**Point defects in crystals that contain oxygen: computed maximum atomic spin moment and gap between filled and empty levels**

The following maximum atomic spin moment and gap between filled and empty levels of 11 point defects in crystals that contain oxygen were calculated with VASP 6.6.1 at the r2SCAN+rVV10 level. The crystal structures were relaxed beforehand with PBEsol.

```
crystal   crystal structure                                                                    defect  max. spin moment of an atom (μB)  gap between filled and empty levels (eV)
MnSO4                  Cmcm                                                                   12.5% N                             4.213                                       0.0
MgSnO3                  R-3                                                In-doped, cell of 40 atoms                             0.106                                       0.0
YNbO4                  P2/c                                          H interstitial, cell of 25 atoms                             0.568                                       0.1
MnNiO3                  R-3                                               O vacancy, cell of 39 atoms                             3.408                                       0.2
K2NiO2               I4/mmm  Cu interstitial, −1% biaxial strain in the (001) plane, cell of 26 atoms                             1.294                                       0.4
MgZn3O4                  Pm                                                Ni-doped, cell of 32 atoms                             1.669                                       0.4
LaYNb2O8                 C2                                                Mo-doped, cell of 24 atoms                             0.768                                       0.5
GeNi2O4              spinel                                               O vacancy, cell of 27 atoms                             1.656                                       0.8
CaSiO3                  P-1                                                 B-doped, cell of 30 atoms                             0.471                                       1.0
GeO2               P4_2/mnm                                                Fe-doped, cell of 24 atoms                             1.732                                       1.0
LiBO2                P2_1/c                                               B vacancy, cell of 31 atoms                             0.481                                       1.5
```

No clear link between gap between filled and empty levels and maximum atomic spin moment appears among these crystals.